Crystals of space group Pm-3m: Poisson's ratio, elastic constant C44 and elastic constant C12

Calculated values of Poisson's ratio, elastic constant C44 and elastic constant C12 for 12 crystals of space group Pm-3m are collected in the table. The calculations used PBE in VASP.

| crystal | Poisson's ratio | C44 (GPa) | C12 (GPa) |
|---|---|---|---|
| GaBi3Br3 | 0.39 | 2.1 | 14.96 |
| GaCd3N | 0.41 | 13.2 | 54.48 |
| Sn4Se3S | 0.26 | 18.1 | 14.89 |
| La3InC | 0.23 | 35.8 | 31.06 |
| ZnNi3C | 0.36 | 37.3 | 116.65 |
| Ru3GaC | 0.29 | 95.8 | 130.09 |
| BaB6 | 0.15 | 105.4 | 26.33 |
| ZrHf3N4 | 0.26 | 118.9 | 113.59 |
| YGa3N4 | 0.25 | 132.9 | 122.09 |
| Zr4CN3 | 0.23 | 134.0 | 107.32 |
| Ga3InN4 | 0.24 | 163.5 | 139.64 |
| Ti3TaC4 | 0.21 | 183.2 | 131.93 |

GaCd3N shows the highest Poisson's ratio here (0.41), BaB6 the lowest (0.15). Crystals with a higher Poisson's ratio mostly have a lower elastic constant C44, though not without exceptions.

Compare ZrHf3N4 with La3InC: ZrHf3N4 has the higher Poisson's ratio, 0.26 against 0.23, and still its elastic constant C44 (118.9 GPa) is higher than that of La3InC (35.8 GPa). On average, the Poisson's ratio is 0.32 for the 5 crystals that contain gallium and 0.24 for the others.